This file covers 8 crystals that contain cadmium. Their volume per atom, bulk modulus and minimum optical phonon frequency are results of calculations with PBE in VASP 6.6.1, not measured values.

\begin{tabular}{lrrr}
\hline
crystal & volume per atom (Å³) & bulk modulus (GPa) & min. optical phonon at Γ (cm⁻¹) \\
\hline
CdFeCo2 (Heusler) & 13.27 & 148.4 & 169 \\
ZnIn4CdO8 (F-43m) & 13.91 & 129.1 & 77 \\
In2CdO4 (spinel) & 14.51 & 126.5 & 83 \\
Zn4CdS5 (I-4m2) & 21.27 & 66.3 & 34 \\
Zn3CdSe4 (P3m1) & 25.09 & 52.6 & 33 \\
ZnCdSe2 (Pmc2\_1) & 26.57 & 50.2 & 39 \\
HgCdSe2 (P-4m2) & 30.33 & 43.6 & 28 \\
Cd2Hg2Te3Se (Cm) & 34.97 & 36.3 & 20 \\
\hline
\end{tabular}

The ordering by the volume per atom is the exact inverse of the ordering by the bulk modulus, with no exceptions.